### The density of states near the Fermi level and work function of films with (010) faces that contain silicon

The table below lists the density of states near the Fermi level and work function of 7 films with (010) faces that contain silicon, all calculated with vdW-DF-cx in SIESTA 5.4.2. We take the structures as relaxed with PBEsol, a separate method from the one behind the tabulated values.

| crystal | crystal structure | film | DOS within 0.2 eV of the Fermi level (states/eV per atom) | work function (eV) |
|---|---|---|---|---|
| TiTaSi2(010) | P-6m2 | 8.7 Å | 0.68 | 3.29 |
| HfTiSi2(010) | Pmc2_1 | 15.3 Å | 0.59 | 3.72 |
| TiPdSi2(010) | P2_1/m | 7.0 Å | 0.57 | 4.39 |
| Si3Sn2C(010) | Imm2 | 5.9 Å | 0.74 | 4.53 |
| Si2Ge2SnC(010) | Imm2 | 5.8 Å | 0.35 | 4.80 |
| PdPtSi2(010) | P2_1/m | 7.1 Å | 0.36 | 4.80 |
| NiSi(010) | Pmmn | 11.4 Å | 0.35 | 4.81 |

As a general trend, a crystal with a higher density of states near the Fermi level tends to have a smaller work function. The trend does not hold for Si3Sn2C(010) and HfTiSi2(010). Although the density of states near the Fermi level of Si3Sn2C(010) is higher (0.74 states/eV per atom against 0.59 states/eV per atom), its work function of 4.53 eV is larger than the 3.72 eV of HfTiSi2(010). The work function ranges from 3.29 eV for TiTaSi2(010) up to 4.81 eV for NiSi(010).